# Crystals of space group Pmm2 compared by net spin moments per atom

For 10 crystals of space group Pmm2, the net spin moments per atom shown below come from calculations with TPSS, run in VASP. The structures themselves come from an earlier relaxation with PBEsol. No calculation was needed for the mean atomic mass, which the formula determines.

| crystal | mean atomic mass (u) | net moment per atom (μB) |
|---|---|---|
| VCuSeS | 56.38 | 0.5 |
| CoNi6Pd | 64.69 | 0.8 |
| Co4Ni5Cu3 | 59.99 | 0.8 |
| MnCoNi6 | 58.25 | 1.1 |
| MnFe2Pd4Pt5 | 130.64 | 1.1 |
| Fe5Ni4AgPt2 | 84.34 | 1.4 |
| Fe3Co4Ni5 | 58.06 | 1.5 |
| MnCoNiPt | 91.91 | 1.5 |
| MnFe2Co5Pd4 | 73.91 | 1.6 |
| FeCo3 | 58.16 | 1.8 |

Looking at net spin moment per atom alone, FeCo3 leads with 1.8 μB, and VCuSeS trails with 0.5 μB. Whatever connection there may be between mean atomic mass and net spin moment per atom, it does not show up in these numbers. With a mean atomic mass of 58.25 u against 58.16 u, MnCoNi6 and FeCo3 are close in that respect. Their net spin moments per atom are not, at 1.1 μB and 1.8 μB.

Whether all of these crystals can be made is a question such calculations do not answer, and a few exist only on paper.